## Table of defect formation energy and maximum shift of a host atom for fluorine interstitials

The following table holds calculated values. It gives the defect formation energy and maximum shift of a host atom for 15 fluorine interstitials. The calculations used SevenNet-0 in SevenNet 0.13.0.

```
crystal,crystal structure,defect,defect formation energy (eV),max. shift of a host atom (Å)
BeO,wurtzite,"F interstitial, cell of 37 atoms",2.945,1.111
SiC,P6_3mc,"F interstitial, cell of 33 atoms",1.201,0.080
GaIn3O6,R3,"F interstitial, cell of 41 atoms",-0.123,0.189
TiSn3O8,C222,"F interstitial, cell of 37 atoms",-0.397,0.623
PbClF,Pmmn,"F interstitial, −2% biaxial strain in the (100) plane, cell of 25 atoms",-0.644,0.395
Li6ZnCl8,Fm-3m,"F interstitial, cell of 31 atoms",-0.656,0.842
MgO,wurtzite,"F interstitial, cell of 37 atoms",-0.675,0.190
MgZnO2,P-6m2,"F interstitial, cell of 33 atoms",-1.092,0.163
Si5Sn,I-4m2,"F interstitial, cell of 31 atoms",-1.649,0.068
CdS,wurtzite,"F interstitial, cell of 37 atoms",-1.733,0.197
CdHgS2,R3m,"F interstitial, cell of 29 atoms",-1.811,0.184
ScGa2N3,P6_3mc,"F interstitial, cell of 49 atoms",-1.974,0.119
Zn2CdTe3,P3m1,"F interstitial, cell of 25 atoms",-2.261,0.497
Li3BrCl2,P3m1,"F interstitial, cell of 37 atoms",-2.264,0.529
AlGaInSb3,P3m1,"F interstitial, cell of 25 atoms",-2.366,1.053
```

Knowing the maximum shift of a host atom of a crystal here says little about its defect formation energy. The largest maximum shift of a host atom belongs to the F interstitial in BeO. The smallest maximum shift of a host atom belongs to the F interstitial in Si5Sn. The defects are neutral. Their energies are for atoms exchanged with the pure elements.